**Calculated gap between filled and empty levels and maximum atomic spin moment for phosphorus-doped crystals that contain sulfur**

Here are 12 phosphorus-doped crystals that contain sulfur. For each I give the gap between filled and empty levels and maximum atomic spin moment as I calculated them at the r2SCAN level with GPAW.

| crystal | crystal structure | defect | gap between filled and empty levels (eV) | max. spin moment of an atom (μB) |
|---|---|---|---|---|
| Cr2S3 | R-3 | P-doped, cell of 30 atoms | 0.345 | 2.72 |
| LiHS | Pmc2_1 | P-doped, cell of 24 atoms | 0.953 | 0.30 |
| CsLi3S2 | P-3m1 | P-doped, cell of 36 atoms | 0.000 | 0.29 |
| K2S | antifluorite | P-doped, cell of 24 atoms | 0.000 | 0.28 |
| TiSn3S8 | R-3m | P-doped, cell of 24 atoms | 0.575 | 0.28 |
| SnS2 | Fd-3m | P-doped, cell of 24 atoms | 0.482 | 0.27 |
| Sn2SeS3 | Imm2 | P-doped, cell of 24 atoms | 0.429 | 0.27 |
| HfSn3S8 | R-3m | P-doped, cell of 48 atoms | 0.665 | 0.26 |
| ZrSn3S8 | R-3m | P-doped, cell of 24 atoms | 0.363 | 0.25 |
| MgCdS2 | P3m1 | P-doped, cell of 36 atoms | 0.634 | 0.24 |
| SrS2 | I4/mcm | P-doped, cell of 24 atoms | 0.077 | 0.22 |
| HfTiS4 | Pc | P-doped, cell of 24 atoms | 0.064 | 0.21 |

There is no pattern I can make out linking gap between filled and empty levels to maximum atomic spin moment for these crystals.